For 10 point defects in crystals that contain molybdenum, the table gives the outward shift of the neighbours, maximum shift of a host atom and defect formation energy as calculated with PET-OMAD-S using UPET.

| crystal | crystal structure | defect | mean outward shift of neighbours (Å) | max. shift of a host atom (Å) | defect formation energy (eV) |
|---|---|---|---|---|---|
| WMoSi4 | C2/m | Mo vacancy, cell of 35 atoms | -0.042 | 0.06 | 3.902 |
| W3MoSi8 | Pmmm | W vacancy (site 1 of 2), cell of 23 atoms | -0.042 | 0.05 | 3.452 |
| ZrHf3Mo8 | R3m | Mo vacancy (site 2 of 4), cell of 35 atoms | -0.084 | 0.10 | 2.780 |
| WMo2Si6 | C222 | W vacancy, cell of 35 atoms | -0.075 | 0.11 | 2.679 |
| TiMoSi2 | Pmn2_1 | Si vacancy (next to 3 Mo, 2 Si and 4 Ti), cell of 31 atoms | -0.042 | 0.15 | 2.146 |
| ZrMoSi | Fmmm | Zr vacancy, cell of 23 atoms | -0.072 | 1.29 | 1.819 |
| AlMoB | Cmcm | Al vacancy, cell of 29 atoms | -0.033 | 0.21 | 1.314 |
| TaNbAl12Mo2 | Pmmm | Al vacancy (site 1 of 6), cell of 31 atoms | -0.038 | 0.07 | 0.995 |
| Pt2MoSi3 | Pmc2_1 | Pt-on-Mo antisite, cell of 24 atoms | 0.009 | 0.20 | 0.964 |
| ZrMo2 | I4_1/amd | Zr-on-Mo antisite, −0.8% biaxial strain in the (001) plane, cell of 24 atoms | 0.045 | 0.05 | 0.556 |

In this table, the defect formation energy and the maximum shift of a host atom show no clear relation. Energies are for neutral defects and refer to the pure elements as the source and sink of atoms.